Table of ionisation energy and band gap for films with (001) faces

Calculations with HSE06@PBE in GPAW give the ionisation energy and band gap of 9 films with (001) faces. The table collects the results. The geometries were not relaxed with the same method. They had been relaxed with PBEsol in advance.

\begin{tabular}{lrrrr}
\hline
crystal & crystal structure & film & ionisation energy (eV) & band gap (eV) \\
\hline
PbSe(001) & rock salt & 15.3 Å & 4.63 & 0.962 \\
GaN(001) & rock salt & 12.7 Å & 5.37 & 1.192 \\
YN(001) & rock salt & 4.9 Å & 3.62 & 1.781 \\
SrS(001) & rock salt & 9.0 Å & 5.23 & 3.607 \\
SrZnO2(001) & Pnma & 16.9 Å & 6.71 & 3.694 \\
HfO2(001) & Pbca & 5.0 Å & 8.52 & 4.877 \\
MgZr2O5(001) & Cmcm & 5.2 Å & 6.68 & 5.062 \\
HfGeO4(001) & I4\_1/a & 10.4 Å & 8.88 & 5.635 \\
NaZnF3(001) & Pnma & 5.4 Å & 9.14 & 6.291 \\
\hline
\end{tabular}

Of all entries, NaZnF3(001) has the highest ionisation energy (9.14 eV). At the other end stands YN(001), with 3.62 eV. Crystals with a higher ionisation energy tend to have a larger band gap as well. The rule is not strict. Compare PbSe(001) and YN(001). The ionisation energy of PbSe(001) is higher, at 4.63 eV against 3.62 eV. Yet its band gap is smaller: 0.962 eV against 1.781 eV.